The table lists the net spin moment per atom and lattice parameter a of 16 crystals of space group P1 that contain fluorine, calculated with PBE+U in VASP. The formula alone determines the mean atomic mass given in the table.

| crystal | net moment per atom (μB) | a (Å) | mean atomic mass (u) |
|---|---|---|---|
| K3Mn2F9 | 0.6 | 6.027 | 28.4 |
| NaCrFeF6 | 0.5 | 4.888 | 27.2 |
| Rb4CdCo3F12 | 0.5 | 6.150 | 43.0 |
| NaSrCoF6 | 0.4 | 5.538 | 31.5 |
| V4Fe2O9F3 | 0.4 | 5.589 | 28.7 |
| Hf2MnCu2F14 | 0.4 | 5.458 | 42.4 |
| Li2MnAg3F8 | 0.3 | 5.971 | 38.9 |
| Na4VF7 | 0.2 | 6.663 | 23.0 |
| Co3Bi4O6F6 | 0.2 | 7.165 | 64.4 |
| Cs4CaCo3F12 | 0.1 | 6.350 | 48.8 |
| NaLiVF6 | 0.1 | 5.031 | 21.7 |
| Li3V2AgF12 | 0.1 | 5.152 | 25.5 |
| TiV2Ag6F18 | 0.1 | 5.384 | 42.2 |
| FeHg3O3F3 | 0.0 | 5.767 | 76.3 |
| TlCo2F6 | 0.0 | 5.042 | 48.5 |
| Ca2V2O6F | 0.0 | 7.037 | 27.0 |

Lattice parameter a ranges from 4.888 Å for NaCrFeF6 to 7.165 Å for Co3Bi4O6F6. Sorting by lattice parameter a gives no recognisable order in mean atomic mass. The mean lattice parameter a is 6.389 Å among the 4 crystals that contain oxygen and 5.638 Å among the rest.